Films with (11-20) faces compared by mean nearest-neighbour distance, band gap and work function

Calculations with PBEsol in GPAW give the mean nearest-neighbour distance, band gap and work function of the 14 films with (11-20) faces collected in the table.

| crystal | crystal structure | film | mean nearest-neighbour distance (Å) | band gap (eV) | work function (eV) |
|---|---|---|---|---|---|
| Co2AsI(11-20) | P-6m2 | 5.4 Å | 2.3257 | 0.00 | 4.80 |
| LiMoC2(11-20) | R-3m | 7.7 Å | 1.9497 | 0.00 | 4.77 |
| CoPd(11-20) | WC type | 5.3 Å | 2.4057 | 0.00 | 4.65 |
| AlCuAg(11-20) | P3m1 | 4.2 Å | 2.5355 | 0.00 | 4.54 |
| TaNb3Mo2(11-20) | P-3m1 | 4.6 Å | 2.6207 | 0.00 | 4.53 |
| Al2Cu3Sn(11-20) | – | 8 Å, Sn at the surface | 2.4865 | 0.00 | 4.50 |
| AlNi(11-20) | R-3m | 4.1 Å | 2.4398 | 0.00 | 4.41 |
| TiP(11-20) | P6_3/mmc | 8.6 Å | 2.3781 | 0.00 | 4.31 |
| MoC(11-20) | WC type | 4.3 Å | 2.0627 | 0.00 | 4.29 |
| AlAg(11-20) | WC type | 7.3 Å | 2.6713 | 0.00 | 4.23 |
| YAuGe(11-20) | P6_3mc | 8.8 Å | 2.6650 | 0.00 | 3.92 |
| SrGe2(11-20) | CdI2 type | 4.1 Å | 2.7296 | 0.00 | 3.69 |
| BaSrAlGa3(11-20) | P3m1 | 8.8 Å | 2.8103 | 0.00 | 3.27 |
| BaAu2(11-20) | P6/mmm | 9.6 Å | 2.9576 | 0.00 | 3.22 |

Looking down the column for mean nearest-neighbour distance, we find the largest value for BaAu2(11-20) (2.9576 Å) and the smallest for LiMoC2(11-20) (1.9497 Å). Crystals with a larger work function mostly have a smaller mean nearest-neighbour distance. The tendency has exceptions. One is AlCuAg(11-20), which has a larger work function than MoC(11-20) (4.54 eV against 4.29 eV) but a mean nearest-neighbour distance of 2.5355 Å, larger than the 2.0627 Å of MoC(11-20). The work function of MoC(11-20) (4.29 eV) is close to that of AlAg(11-20) (4.23 eV). Their mean nearest-neighbour distance, however, differs clearly: 2.0627 Å against 2.6713 Å.